The table below lists the net spin moment per atom and density of states near the Fermi level of 8 films that contain manganese, as calculated with vdW-DF-C09 in SIESTA 5.4.2. The calculations were performed on structures previously relaxed with PBEsol.

```
crystal          crystal structure                    film  net moment per atom (μB)  DOS within 0.2 eV of the Fermi level (states/eV per atom)
MnO(001)                 rock salt                   4.3 Å                     2.376                                                      0.363
Mn2NiPd(110)                P4/mmm                   4.1 Å                     2.219                                                      0.584
MnGaNi2(100)                I4/mmm                   5.6 Å                     1.048                                                      0.690
MnB(001)                      Pnma                   6.1 Å                     0.731                                                      0.790
Mn3Ni3Sn2(0001)                  –  8 Å, Ni at the surface                     1.144                                                      0.882
BaMn2P2(101)                I4/mmm                   3.6 Å                     1.180                                                      0.898
Mn3Fe3Sn2(0001)                  –  8 Å, Fe at the surface                     1.349                                                      0.985
Mn3Sn(0001)               P6_3/mmc                   6.4 Å                     1.415                                                      1.409
```

At one end of the range lies MnO(001), whose net spin moment per atom of 2.376 μB is the largest in the table. At the other end lies MnB(001), with 0.731 μB. For the crystals listed here, the net spin moment per atom cannot be predicted from the density of states near the Fermi level in any clear way.